We calculated the longitudinal speed of sound and lattice parameter a of 9 crystals of space group I-42d with SevenNet-l3i5+D3(BJ), running SevenNet, and the values are set out in the table below.

| crystal | longitudinal speed of sound (km/s) | a (Å) |
|---|---|---|
| AlInP2 | 5.603 | 5.6784 |
| AlAgS2 | 4.782 | 5.6912 |
| ZnPbP2 | 3.832 | 5.7326 |
| AgGaS2 | 4.282 | 5.7348 |
| LiGaSe2 | 3.712 | 5.7951 |
| AlInAs2 | 4.459 | 5.8987 |
| GaAgTe2 | 3.052 | 6.3274 |
| InAlSb2 | 3.675 | 6.3451 |
| AgInTe2 | 2.950 | 6.4564 |

Crystals with a higher longitudinal speed of sound tended to have a smaller lattice parameter a. This did not hold for AlInAs2 and ZnPbP2. The longitudinal speed of sound of AlInAs2 was higher (4.459 km/s against 3.832 km/s), while its lattice parameter a was larger (5.8987 Å against 5.7326 Å). Of all the crystals listed, AgInTe2 had the largest lattice parameter a and AlInP2 the smallest.